# Point defects in crystals that contain niobium compared by change in volume per atom, substitution energy and distance to the site's neighbours

The table lists the change in volume per atom, substitution energy and distance to the site's neighbours of 9 point defects in crystals that contain niobium, calculated with r2SCAN+SOC in the unnamed code.

\begin{tabular}{lrrrrr}
\hline
crystal & crystal structure & defect & change in volume (\%) & substitution energy (eV) & mean distance to neighbours (Å) \\
\hline
Zr2NbC2N & P-3m1 & W-doped, cell of 24 atoms & -0.889 & 1.6 & 2.25 \\
NbCu3S4 & P-43m & Ti-doped, cell of 32 atoms & -0.223 & -0.2 & 2.27 \\
TiNbAl2Ru4 & R-3m & Mo-doped, cell of 32 atoms & -0.448 & 0.7 & 2.61 \\
NbAlRu2 & Heusler & Ga-doped, cell of 32 atoms & 0.016 & 0.6 & 2.68 \\
NbIr & P4/mmm & Mo-doped, cell of 32 atoms & -0.344 & 0.3 & 2.77 \\
Nb5Si3 & P6\_3/mcm & As-doped, cell of 32 atoms & 0.280 & 0.0 & 2.83 \\
Nb & bcc & Zn-doped, cell of 32 atoms & -0.709 & 0.0 & 2.83 \\
Nb4Al3 & P6/mmm & Sn-doped, cell of 28 atoms & 1.199 & 1.1 & 2.88 \\
Nb3Au2 & I4/mmm & Cu-doped, cell of 25 atoms & -1.095 & 0.5 & 2.99 \\
\hline
\end{tabular}

Of all entries, Cu-doped Nb3Au2 has the largest distance to the site's neighbours, at 2.99 Å, and W-doped Zr2NbC2N the smallest distance to the site's neighbours, at 2.25 Å. We find no clear pattern between the distance to the site's neighbours and the substitution energy in these crystals.

The defect energies refer to neutral defects, with atoms exchanged with the pure elements.